Crystals of space group P-1: lattice parameter b, bulk modulus, effective hole mass and Poisson's ratio

This screening covers 8 crystals of space group P-1. For each crystal, the lattice parameter b, bulk modulus, effective hole mass and Poisson's ratio were computed at the r2SCAN+D3(BJ) level using the unnamed code.

| crystal | b (Å) | bulk modulus (GPa) | hole mass (mₑ) | Poisson's ratio |
|---|---|---|---|---|
| Te2H16C11 | 6.93 | 10 | 1.1 | 0.31 |
| PTeH2C8F3 | 6.22 | 11 | 1.5 | 0.29 |
| H16Se2C11 | 6.48 | 11 | 1.6 | 0.33 |
| HgH4C3Br2N | 8.29 | 12 | 1.2 | 0.31 |
| H16C11S2 | 6.28 | 12 | 2.0 | 0.36 |
| PH2SeC8F3 | 6.15 | 13 | 2.3 | 0.28 |
| HgH4C3NCl2 | 8.04 | 13 | 1.4 | 0.30 |
| PH2C8SF3 | 6.11 | 14 | 2.5 | 0.28 |

The effective hole mass of PH2C8SF3 is the largest in this set, at 2.5 mₑ. At the other end, Te2H16C11 has an effective hole mass of 1.1 mₑ. The effective hole mass generally decreases with increasing lattice parameter b. This holds for most, though not necessarily all, of the crystals. The trend does not hold for H16Se2C11 and PTeH2C8F3. H16Se2C11 has a larger lattice parameter b than PTeH2C8F3 (6.48 Å and 6.22 Å). Its effective hole mass of 1.6 mₑ is still larger than the 1.5 mₑ of PTeH2C8F3. The lattice parameter b of PTeH2C8F3 (6.22 Å) is close to that of PH2SeC8F3 (6.15 Å). The effective hole mass, however, is 1.5 mₑ for PTeH2C8F3 and 2.3 mₑ for PH2SeC8F3. Averaged over the 3 crystals that contain fluorine, the effective hole mass is 2.1 mₑ. Averaged over the rest, it is 1.5 mₑ.